Calculated shear modulus, minimum optical phonon frequency, transverse speed of sound and mean nearest-neighbour distance of crystals of space group P2_1/c

We calculated the shear modulus, minimum optical phonon frequency, transverse speed of sound and mean nearest-neighbour distance of 11 crystals of space group P2_1/c with SevenNet-l3i5, using SevenNet, and list them in the following table.

| crystal | shear modulus (GPa) | min. optical phonon at Γ (cm⁻¹) | transverse speed of sound (km/s) | mean nearest-neighbour distance (Å) |
|---|---|---|---|---|
| NbAlO4 | 115.86 | -228.8 | 4.69 | 1.8972 |
| ScTaO4 | 92.29 | 81.3 | 3.74 | 2.0073 |
| YScAl2O6 | 62.20 | -89.6 | 3.94 | 1.8489 |
| LaLuAl2O6 | 53.93 | -89.6 | 3.01 | 1.8692 |
| Ca2TaBiO6 | 53.48 | -71.7 | 2.84 | 2.1220 |
| LaYAl2O6 | 50.86 | -86.6 | 3.30 | 1.8659 |
| CoAgP4 | 30.49 | 41.9 | 2.44 | 2.2421 |
| ZnP4 | 21.55 | -81.9 | 2.53 | 2.2630 |
| Ba2As2O5 | 19.36 | 39.4 | 1.97 | 2.0031 |
| HfSe2O6 | 17.63 | 29.6 | 1.93 | 1.7606 |
| Na2ZnTe2 | 7.45 | 28.1 | 1.37 | 2.8487 |

A higher shear modulus mostly goes with a higher transverse speed of sound, though not in every case. The trend does not hold for ScTaO4 and YScAl2O6, among others: ScTaO4 has the higher shear modulus of the two (92.29 GPa against 62.20 GPa) but a lower transverse speed of sound (3.74 km/s against 3.94 km/s). In this table, imaginary phonon frequencies are listed as negative values. Any negative entry therefore means that the structure is unstable in the given form.